Computed density, band gap and volume per atom across crystals that contain potassium

Calculated density, band gap and volume per atom for 11 crystals that contain potassium (PBE+D3, GPAW 26.7.0). Unlike the other columns, the mean atomic mass follows from the formula alone.

```
crystal          structure  density (g/cm³)  band gap (eV)  volume per atom (Å³)  mean atomic mass (u)
K2Te          antifluorite              2.5            2.2                  45.1                  68.6
K2SiF6               Fm-3m              2.7            7.4                  15.0                  24.5
K2NaAlF6             Fm-3m              2.9            6.9                  13.9                  24.2
KMgF3     cubic perovskite              3.0            7.0                  13.2                  24.1
KBrO3                  R3m              3.2            3.6                  17.6                  33.4
K3Bi                 Fm-3m              3.4            0.3                  39.9                  81.6
CsKBr2              P4/mmm              3.6            3.9                  37.9                  83.0
RbK2Bi             Heusler              3.7            0.3                  41.3                  93.2
CsKMg2F6             Fm-3m              3.9            6.7                  14.3                  33.5
Rb2KBi               F-43m              4.0            0.2                  43.8                 104.8
K2HgO2              I4/mmm              4.7            2.2                  21.9                  62.2
```

Where the mean atomic mass is higher, the band gap tends to be smaller. CsKBr2 goes against this: its mean atomic mass is higher than that of K2HgO2 (83.0 u against 62.2 u), yet its band gap of 3.9 eV is larger than the 2.2 eV of K2HgO2. As a rule, PBE+D3 underestimates band gaps relative to measurement.